**Crystals of space group P31m: calculated bulk modulus and lattice parameter c**

The table below lists the bulk modulus and lattice parameter c of 10 crystals of space group P31m, all calculated with PBEsol in GPAW.

| crystal | bulk modulus (GPa) | c (Å) |
|---|---|---|
| Si5GeSn3C9 | 181 | 8.0319 |
| Al2GaAg3S6 | 86 | 6.7564 |
| AlGa2Ag3S6 | 86 | 6.7553 |
| Ga6SbAs5 | 67 | 6.6893 |
| AlGa5As6 | 71 | 6.6059 |
| Al5GaAs6 | 72 | 6.5954 |
| Al3Ga2BAs6 | 79 | 6.4376 |
| Zn6TeS5 | 73 | 6.3384 |
| Al3GaB2As6 | 85 | 6.3296 |
| Si6Ge5C | 95 | 6.2130 |

Comparing the lattice parameter c with the bulk modulus gave no clear pattern for the crystals in the table. A mean bulk modulus of 78 GPa was found for the 7 crystals that contain gallium, and one of 116 GPa for all others.